Overview of point defects in crystals that contain scandium with calculated gap between filled and empty levels and maximum atomic spin moment

The values in this table come from HSE06 calculations in the unnamed plane-wave code and cover the gap between filled and empty levels and maximum atomic spin moment of 7 point defects in crystals that contain scandium. Before these calculations, we relax all crystal structures with PBE.

| crystal | crystal structure | defect | gap between filled and empty levels (eV) | max. spin moment of an atom (μB) |
|---|---|---|---|---|
| ScAlIn2N4 | P-42m | 12.5% Cd | 0.5 | 0.2 |
| Sc3In2N5 | C2/m | Pb-doped, cell of 30 atoms | 0.3 | 0.2 |
| ScInO3 | R3c | Ce-doped, cell of 40 atoms | 1.0 | 0.9 |
| Sc2O3 | R-3c | 3.57% Pb | 1.3 | 0.2 |
| ScAlMgO4 | R3m | Zn-doped, cell of 28 atoms | 0.3 | 0.3 |
| YSc2Al3N6 | Cm | Al vacancy (6-fold site), cell of 23 atoms | 1.4 | 0.3 |
| ScInCdO4 | R3m | In vacancy, cell of 27 atoms | 0.0 | 0.6 |

The gap between filled and empty levels ranges from 0.0 eV for the In vacancy in ScInCdO4 to 1.4 eV for the Al vacancy in YSc2Al3N6. The gap between filled and empty levels does not follow the maximum atomic spin moment in any clear way here. For the 4 crystals that contain indium, the mean gap between filled and empty levels comes to 0.5 eV. The remaining crystals average 1.0 eV.